Results for crystals of space group P-4m2 that contain carbon: bulk modulus, lattice parameter a and Young's modulus

Below are the bulk modulus, lattice parameter a and Young's modulus of 9 crystals of space group P-4m2 that contain carbon. They were calculated, not measured. The method was PBEsol, and the program was GPAW 26.7.0. The mean atomic mass depends only on the formula. It is not an output of the calculations.

| crystal | bulk modulus (GPa) | mean atomic mass (u) | a (Å) | Young's modulus (GPa) |
|---|---|---|---|---|
| SiC3 | 291.5 | 16 | 2.79 | 606.84 |
| GeC3 | 271.9 | 27 | 2.84 | 539.22 |
| TiSiC2 | 190.2 | 25 | 3.18 | 154.67 |
| TiVC2 | 196.3 | 31 | 3.23 | 167.07 |
| HfSiC2 | 175.9 | 58 | 3.29 | 104.64 |
| SiSnC2 | 175.7 | 43 | 3.31 | 297.30 |
| GePbC2 | 138.8 | 76 | 3.45 | 228.67 |
| TiSnC2 | 151.0 | 48 | 3.46 | 142.59 |
| Si7C | 108.0 | 26 | 3.65 | 164.15 |

The bulk modulus ranges from 108.0 GPa for Si7C to 291.5 GPa for SiC3. Where the bulk modulus is higher, the lattice parameter a is mostly smaller. TiVC2 does not fit this pattern when set beside TiSiC2. Its bulk modulus is higher, 196.3 GPa against 190.2 GPa. Its lattice parameter a is larger, 3.23 Å against 3.18 Å.